Films with (11-20) faces: calculated band gap, electron affinity, mean nearest-neighbour distance and surface energy

Calculations with r2SCAN in VASP supply the band gap, electron affinity, mean nearest-neighbour distance and surface energy of 16 films with (11-20) faces, and the table collects the results.

```
crystal              crystal structure    film  band gap (eV)  electron affinity (eV)  mean nearest-neighbour distance (Å)  surface energy (J/m²)
HfSiC2(11-20)                      R3m   5.0 Å           0.22                   3.548                               1.9213                   1.94
SrZn2N2(11-20)                   P-3m1   7.1 Å           0.63                   2.809                               2.1360                   1.19
Sn2TeSe(11-20)                    R-3m   8.7 Å           0.90                   3.815                               2.8220                   0.19
K4HgP2(11-20)                     R-3m  11.2 Å           0.90                   1.812                               2.8514                   0.32
ZrSiC2(11-20)                      R3m   6.6 Å           0.93                   2.685                               1.9231                   1.45
MgBe2As2(11-20)                  P-3m1  15.1 Å           1.05                   3.572                               2.3497                   0.77
GaIn4As5(11-20)                    R3m   8.5 Å           1.22                   3.948                               2.5699                   0.55
Ga3In2SbAs4(11-20)                 R3m   8.4 Å           1.27                   3.822                               2.4972                   0.54
Mg3Bi2(11-20)                    P-3m1   4.7 Å           1.33                   3.373                               2.8940                   0.40
Ga2In3Sb2As3(11-20)                R3m   4.3 Å           1.60                   3.643                               2.5447                   0.40
SnPb4Se3S2(11-20)                 R-3m   4.2 Å           1.63                   3.116                               2.7326                   0.20
AlBN2(11-20)                       R3m   4.3 Å           1.63                   3.347                               1.5697                   1.82
AlIn2SbAs2(11-20)                 P3m1   4.3 Å           1.82                   3.591                               2.5447                   0.42
AlBPN(11-20)                      P3m1  11.1 Å           1.86                   3.247                               1.7251                   1.39
CdPbTeS(11-20)                     R3m   6.3 Å           2.19                   3.057                               2.6809                   0.21
KBrO3(11-20)                       R3m  11.9 Å           4.44                   2.368                               1.8902                   0.20
```

A general trend links the two properties, in that a larger mean nearest-neighbour distance usually comes with a lower surface energy. GaIn4As5(11-20) and KBrO3(11-20) run against this tendency. GaIn4As5(11-20) has the larger mean nearest-neighbour distance (2.5699 Å against 1.8902 Å), while its surface energy of 0.55 J/m² is higher than the 0.20 J/m² of KBrO3(11-20). Although HfSiC2(11-20) and KBrO3(11-20) hardly differ in mean nearest-neighbour distance (1.9213 Å and 1.8902 Å), they are clearly apart in surface energy, the values being 1.94 J/m² for HfSiC2(11-20) and 0.20 J/m² for KBrO3(11-20). The mean nearest-neighbour distance ranges from 1.5697 Å for AlBN2(11-20) up to 2.8940 Å for Mg3Bi2(11-20), so these two crystals mark the smallest and the largest mean nearest-neighbour distance in the table.